**Table of formation energy and band gap for crystals of space group Pmm2 that contain oxygen**

The table lists the formation energy and band gap of 21 crystals of space group Pmm2 that contain oxygen, calculated with PBE in Quantum ESPRESSO 7.5. Mean atomic masses are taken from the chemical formula, not calculated.

| crystal | formation energy (eV/atom) | band gap (eV) | mean atomic mass (u) |
|---|---|---|---|
| ZrTiGe2O6 | -2.1999 | 1.7 | 38.0 |
| Li2TaNbO6 | -2.5831 | 1.9 | 38.4 |
| Sr2ZrTiO6 | -3.1926 | 2.6 | 41.0 |
| Na2TaNbO6 | -2.5663 | 2.0 | 41.6 |
| Ba2SrTi3O9 | -3.1140 | 1.9 | 43.3 |
| Sr2TiSnO6 | -2.6191 | 2.3 | 43.8 |
| K2TaNbO6 | -2.5966 | 1.8 | 44.8 |
| SrZr2SnO6 | -2.8316 | 3.0 | 48.5 |
| SrTi2PbO6 | -2.7381 | 2.3 | 48.7 |
| KLiTa2O6 | -2.6578 | 2.2 | 50.4 |
| Ba3Ti2SnO9 | -2.7808 | 2.0 | 51.4 |
| ZrHf2VO8 | -3.0356 | 0.0 | 52.3 |
| ZrHf2NbO8 | -3.1540 | 0.0 | 55.8 |
| InCuSO | -0.6511 | 0.0 | 56.6 |
| KSn2BiO6 | -1.4754 | 1.0 | 58.1 |
| Ba2NbSnO6 | -2.4668 | 0.0 | 58.2 |
| ZnCd2SnO4 | -1.1083 | 0.8 | 59.1 |
| Zr2SnPbO6 | -2.4257 | 1.7 | 60.4 |
| BaZr2PbO6 | -2.8821 | 3.4 | 62.3 |
| ZrHf2TaO8 | -3.1218 | 0.0 | 63.1 |
| ScNbPb2O6 | -2.2942 | 2.4 | 64.8 |

In the table, Sr2ZrTiO6 has the lowest formation energy, -3.1926 eV/atom, and InCuSO the highest, -0.6511 eV/atom. In this set, knowing the formation energy gives no useful indication of the band gap. Within one group, the formation energy follows no monotonic course along the series Li2TaNbO6 -2.5831 eV/atom, Na2TaNbO6 -2.5663 eV/atom, K2TaNbO6 -2.5966 eV/atom. Crystals that contain hafnium, 3 in total, average -3.1038 eV/atom in formation energy. The remaining crystals average -2.3991 eV/atom. For Ba2SrTi3O9 and ZrHf2NbO8 the formation energy nearly matches (-3.1140 eV/atom, -3.1540 eV/atom), while the band gap clearly does not (1.9 eV, 0.0 eV).